Computed shear modulus and elastic constant C12 for crystals of three elements

Using VASP at the PBE level, we calculated the shear modulus and elastic constant C12 of 10 crystals of three elements. The table summarizes the results. Unlike the other columns, the mean atomic mass comes directly from the formula, not from the calculations.

| crystal | structure | shear modulus (GPa) | mean atomic mass (u) | C12 (GPa) |
|---|---|---|---|---|
| Cs2MoCl6 | Fm-3m | 4 | 64 | 7.4 |
| Ca3PI3 | Pm-3m | 20 | 76 | 11.3 |
| NaSbF4 | R-3m | 22 | 37 | 49.9 |
| MgZn4S5 | R3m | 29 | 45 | 49.9 |
| LiBeAs | P4/nmm | 34 | 30 | 6.5 |
| Al4As3P | R3m | 42 | 45 | 43.5 |
| TiCo2Hg | Heusler | 47 | 92 | 151.9 |
| HfZnO3 | R3c | 77 | 58 | 126.6 |
| ScInN2 | P4/mmm | 111 | 47 | 67.2 |
| Sc3AlN4 | Pm-3m | 158 | 27 | 114.8 |

A higher elastic constant C12 mostly goes with a higher shear modulus. Compared with LiBeAs, Ca3PI3 has a higher elastic constant C12, 11.3 GPa against 6.5 GPa, and nevertheless a lower shear modulus, 20 GPa against 34 GPa. The highest elastic constant C12 belongs to TiCo2Hg (151.9 GPa), the lowest to LiBeAs (6.5 GPa).